Table of minimum direct gap and effective electron mass for crystals that contain aluminium

Listed below are 6 crystals that contain aluminium with their minimum direct gap and effective electron mass, as calculated with PBEsol+SOC in GPAW. The geometries used here came from an earlier relaxation with r2SCAN. The mean atomic mass was not a calculated result. It followed directly from the chemical formula.

```
crystal	structure	minimum direct gap (eV)	electron mass (mₑ)	mean atomic mass (u)
NaAlS2	I-42d	3.531	0.28	29
LiAlS2	I-42d	3.413	0.43	25
AlAgSiS4	I-4	3.000	0.30	42
GaAlN2	P3m1	2.913	0.23	31
AlAuS2	I-42d	0.618	0.15	72
AlGaInAs3	Imm2	0.346	0.03	73
```

LiAlS2 showed the largest effective electron mass in the table (0.43 mₑ), while the smallest effective electron mass, 0.03 mₑ, was found for AlGaInAs3. The table showed a tendency for crystals of higher mean atomic mass to have a smaller effective electron mass. The tendency did not hold for AlAgSiS4 and NaAlS2. With a higher mean atomic mass (42 u against 29 u), AlAgSiS4 nevertheless had the larger effective electron mass of the two (0.30 mₑ against 0.28 mₑ).